Using ABINIT at the LDA level, I obtained the minimum direct gaps for 15 crystals of four elements, as tabulated below. Before these calculations, I relaxed the crystal structures with a different method, r2SCAN. The column of mean atomic masses reflects only the composition given by each formula, not the calculations.

| crystal | mean atomic mass (u) | minimum direct gap (eV) |
|---|---|---|
| BaHf2PbO6 (Amm2) | 80 | 3.87 |
| BaZr2PbO6 (Cm) | 62 | 3.70 |
| Mg4SiSnO8 (F-43m) | 27 | 3.22 |
| ScInBi2O6 (R3) | 67 | 3.19 |
| Sc2AlGaO6 (Cm) | 28 | 2.72 |
| Sr2ZrPbO6 (Fm-3m) | 57 | 2.63 |
| WSiSn2O8 (R3m) | 48 | 2.16 |
| Hf3SnPb2O9 (P4/mmm) | 81 | 2.12 |
| ScNb2GaO8 (C222) | 36 | 2.04 |
| Al3InAs2P2 (Pmm2) | 51 | 1.27 |
| MgSiAsP (I2_12_12_1) | 40 | 1.16 |
| CdSiAsP (I2_12_12_1) | 62 | 1.02 |
| YSc2InN4 (Cmmm) | 44 | 0.69 |
| Rb2NbVO6 (Fm-3m) | 41 | 0.58 |
| YAlIn2N4 (Pmm2) | 50 | 0.33 |

The minimum direct gap ranges from 0.33 eV for YAlIn2N4 to 3.87 eV for BaHf2PbO6. Within this table, the mean atomic mass and the minimum direct gap appear to be unrelated. BaHf2PbO6 and Hf3SnPb2O9 have nearly the same mean atomic mass (80 u and 81 u) but clearly different minimum direct gaps (3.87 eV and 2.12 eV). I find a mean minimum direct gap of 2.62 eV for the 10 crystals that contain oxygen, and of 0.89 eV for all others.

Calculations of this type leave open whether each crystal can be made. Several of them are known only on paper.